We look at 10 films that contain oxygen in this table. The columns hold the mean nearest-neighbour distance, surface energy and electron affinity. Every value was calculated with the unnamed plane-wave code using PBEsol.

| crystal | crystal structure | film | mean nearest-neighbour distance (Å) | surface energy (J/m²) | electron affinity (eV) |
|---|---|---|---|---|---|
| Cs2O(001) | Pnnm | 8.4 Å | 2.729 | 0.2 | 1.294 |
| Sr2Ca2BiSbO(100) | I4mm | 9.5 Å | 2.706 | 0.9 | 2.563 |
| Sr2SnO4(110) | Cmce | 13.0 Å | 2.137 | 1.2 | 2.923 |
| HfO2(010) | Pnma | 8.2 Å | 2.074 | 1.5 | 3.294 |
| CaSnO3(11-20) | R-3 | 5.5 Å | 2.056 | 1.1 | 3.800 |
| Ag2O(111) | Pn-3m | 5.4 Å | 2.046 | 0.6 | 4.657 |
| ZrGeO4(010) | Cmmm | 13.4 Å | 1.929 | 1.1 | 6.132 |
| ZnO(10-10) | wurtzite | 5.6 Å | 1.871 | 0.9 | 4.563 |
| GeO2(110) | rutile | 6.3 Å | 1.824 | 0.8 | 6.188 |
| YVO4(101) | I4_1/a | 9.1 Å | 1.794 | 1.0 | 3.475 |

Which crystal has the largest electron affinity? It is GeO2(110), at 6.188 eV. The smallest belongs to Cs2O(001), at 1.294 eV. The mean nearest-neighbour distance and the electron affinity tend to move in opposite directions in this table. A crystal with a larger mean nearest-neighbour distance will most often have a smaller electron affinity. A few may break the pattern.

The trend does not hold for every pair. Compare Ag2O(111) with YVO4(101). The mean nearest-neighbour distance of Ag2O(111) is 2.046 Å, that of YVO4(101) is 1.794 Å. But the electron affinity of Ag2O(111) is larger, at 4.657 eV against 3.475 eV. A similar mean nearest-neighbour distance does not mean a similar electron affinity. GeO2(110) and YVO4(101) show this. The mean nearest-neighbour distance is 1.824 Å against 1.794 Å, but the electron affinity is 6.188 eV against 3.475 eV.